**Films that contain zirconium: mean nearest-neighbour distance, ionisation energy and minimum direct gap**

Here are 11 films that contain zirconium. For each I give the mean nearest-neighbour distance, ionisation energy and minimum direct gap as I calculated them at the PBE level with Quantum ESPRESSO 7.5.

| crystal | crystal structure | film | mean nearest-neighbour distance (Å) | ionisation energy (eV) | minimum direct gap (eV) |
|---|---|---|---|---|---|
| ZrSiO4(001) | I4_1/a | 8.0 Å | 1.74 | 7.38 | 4.091 |
| ZrHfO4(110) | I4_1/a | 3.6 Å | 2.00 | 6.20 | 3.817 |
| BaSrZr2O6(100) | I-42m | 5.9 Å | 2.12 | 4.98 | 3.646 |
| Sr2ZrHfO6(001) | P2_1/c | 8.8 Å | 2.12 | 5.73 | 3.554 |
| CaZrO3(100) | Pnma | 5.8 Å | 2.05 | 5.57 | 3.525 |
| ZrO2(100) | P4_2/nmc | 9.1 Å | 2.07 | 5.07 | 3.057 |
| Sr2ZrTiO6(100) | I4/m | 11.4 Å | 2.06 | 6.03 | 2.980 |
| ZrTiPb2O6(010) | Amm2 | 8.0 Å | 2.02 | 5.08 | 2.699 |
| ZrGeO4(100) | I-4m2 | 5.8 Å | 1.88 | 6.35 | 2.677 |
| ZrSO(001) | P2_13 | 8.6 Å | 2.17 | 5.00 | 2.260 |
| CaZrBi2(11-20) | R-3m | 4.3 Å | 2.98 | 4.32 | 0.758 |

As far as I can see, mean nearest-neighbour distance tends to drop as ionisation energy rises in this set. I'd point out Sr2ZrHfO6(001) and ZrTiPb2O6(010) as a counterexample. Sr2ZrHfO6(001) has an ionisation energy of 5.73 eV and ZrTiPb2O6(010) one of 5.08 eV, while their mean nearest-neighbour distances are 2.12 Å and 2.02 Å, so the mean nearest-neighbour distance of Sr2ZrHfO6(001) is larger.